Volume per atom, Young's modulus and Grüneisen parameter of crystals of space group R3m

The table below lists the volume per atom, Young's modulus and Grüneisen parameter of 6 crystals of space group R3m, as calculated with PET-OMAD-S in UPET.

```json
[
  {"crystal": "InAlN2", "volume per atom (Å³)": 12.9, "Young's modulus (GPa)": 187.7, "Grüneisen parameter at 300 K": 0.8},
  {"crystal": "Al4SbAs2P", "volume per atom (Å³)": 23.6, "Young's modulus (GPa)": 85.3, "Grüneisen parameter at 300 K": 0.6},
  {"crystal": "MgZnSe2", "volume per atom (Å³)": 24.2, "Young's modulus (GPa)": 50.6, "Grüneisen parameter at 300 K": 0.6},
  {"crystal": "MgCdSe2", "volume per atom (Å³)": 27.2, "Young's modulus (GPa)": 36.4, "Grüneisen parameter at 300 K": 0.5},
  {"crystal": "Al3InSb4", "volume per atom (Å³)": 30.4, "Young's modulus (GPa)": 66.8, "Grüneisen parameter at 300 K": 0.4},
  {"crystal": "In2SbAs", "volume per atom (Å³)": 31.4, "Young's modulus (GPa)": 56.6, "Grüneisen parameter at 300 K": 0.5}
]
```

- In2SbAs is found to have the largest volume per atom in the table (31.4 Å³), while InAlN2 has the smallest (12.9 Å³).
- A larger volume per atom tends to go with a smaller Grüneisen parameter in this table.
- In2SbAs and Al3InSb4 run against this tendency. Although In2SbAs has the larger volume per atom (31.4 Å³, compared with 30.4 Å³ for Al3InSb4), its Grüneisen parameter of 0.5 is larger than the 0.4 of Al3InSb4.
- The mean volume per atom is 28.5 Å³ among the 3 crystals that contain antimony and 21.4 Å³ among those that do not.